Calculated density and volume per atom for crystals with the antifluorite structure

For this part of the report we calculated the density and volume per atom of 12 crystals with the antifluorite structure using CHGNet 0.3.0 in the chgnet package, and the results are collected in the table. Unlike the other columns, the mean atomic mass is taken from the formula and not from the calculations.

| crystal | density (g/cm³) | volume per atom (Å³) | mean atomic mass (u) |
|---|---|---|---|
| Li2S | 1.65 | 15.440 | 15.31 |
| K2S | 1.76 | 34.711 | 36.75 |
| Li2O | 1.97 | 8.375 | 9.96 |
| Mg2Si | 1.98 | 21.462 | 25.56 |
| K2Te | 2.42 | 47.012 | 68.60 |
| Be2C | 2.46 | 6.772 | 10.01 |
| Li2Se | 2.86 | 17.981 | 30.95 |
| Mg2Ge | 3.04 | 22.088 | 40.41 |
| Mg2Ni | 3.09 | 19.192 | 35.77 |
| Mg2Pd | 4.03 | 21.309 | 51.68 |
| Mg2Pb | 5.07 | 27.904 | 85.27 |
| Al2Ir | 7.90 | 17.250 | 82.06 |

The volume per atom ranges from 6.772 Å³ for Be2C up to 47.012 Å³ for K2Te. When we compare the mean atomic mass with the volume per atom, we see that a higher mean atomic mass usually comes with a larger volume per atom. This does not hold for Al2Ir and K2S, though: the mean atomic mass of Al2Ir is higher (82.06 u compared with 36.75 u), yet its volume per atom is smaller than that of K2S (17.250 Å³ compared with 34.711 Å³). We split the table into the 3 crystals that contain lithium and the others. The mean volume per atom is 13.932 Å³ for the first group and 24.189 Å³ for the second. The volume per atom rises steadily along Li2O 8.375 Å³, Li2S 15.440 Å³, Li2Se 17.981 Å³, where one element moves down its group of the periodic table.